# Calculated electron affinity, ionisation energy and minimum direct gap for films that contain germanium

Calculated here with PBE in VASP: electron affinity, ionisation energy and minimum direct gap of 7 films that contain germanium, one row per crystal. Before these calculations, all crystal structures had been relaxed with PBEsol.

```
crystal,crystal structure,film,electron affinity (eV),ionisation energy (eV),minimum direct gap (eV)
CdGeAsP(11-20),R3m,8.1 Å,4.58,4.802,0.4
Si3Ge2C(11-20),P3m1,3.6 Å,4.35,4.880,0.7
TiSiGeC(11-20),P3m1,7.3 Å,4.05,4.438,0.4
SnGeSiC(11-20),R3m,3.7 Å,4.04,4.889,1.0
SiGe4Sn(100),Imm2,"8.2 Å, H-capped",3.69,4.450,0.8
SiGeN2O(001),P2_1,14.4 Å,3.69,6.473,3.0
SiGe5(100),Imm2,"8.0 Å, H-capped",3.34,4.479,1.2
```

CdGeAsP(11-20) has the largest electron affinity of the set, 4.58 eV, while the smallest electron affinity is that of SiGe5(100), 3.34 eV. On the whole, electron affinity and minimum direct gap move in opposite directions. Where the electron affinity is larger, the minimum direct gap is mostly smaller. Not every pair follows the tendency. The electron affinity of Si3Ge2C(11-20) is larger than that of TiSiGeC(11-20) (4.35 eV versus 4.05 eV), while its minimum direct gap of 0.7 eV is larger than the 0.4 eV of TiSiGeC(11-20).